### Lattice parameter b, volume per atom and band gap of crystals of space group Fmm2 that contain chlorine from calculation

The table lists 9 crystals of space group Fmm2 that contain chlorine with their lattice parameter b, volume per atom and band gap, calculated with PBE in GPAW.

| crystal | b (Å) | volume per atom (Å³) | band gap (eV) |
|---|---|---|---|
| K2Au2I3Cl3 | 11.496 | 38.022 | 0.5 |
| Cs2SnI3Cl3 | 11.494 | 42.359 | 0.8 |
| Cu3AsP2Cl2 | 8.060 | 20.786 | 0.0 |
| Na3VAs2Cl2 | 9.324 | 29.602 | 0.5 |
| K2ReI3Cl3 | 11.220 | 35.833 | 0.8 |
| K2WBr3Cl3 | 10.477 | 30.111 | 0.0 |
| Cs2AgAuI3Cl3 | 12.513 | 39.321 | 0.9 |
| Cs2Au2Br3Cl3 | 11.693 | 35.133 | 0.9 |
| Rb2Au2I3Cl3 | 11.603 | 37.758 | 0.6 |

The lattice parameter b and the band gap tend to rise together: a larger lattice parameter b usually means a larger band gap. For K2Au2I3Cl3 and K2ReI3Cl3, the lattice parameter b is 11.496 Å and 11.220 Å, and the band gap is 0.5 eV and 0.8 eV. Here the crystal with the larger lattice parameter b has the smaller band gap, against the tendency. Cs2AgAuI3Cl3 has the largest lattice parameter b in the table, 12.513 Å, and Cu3AsP2Cl2 the smallest, 8.060 Å.

A slight overestimate of volume is typical of PBE, so its densities come out slightly too low.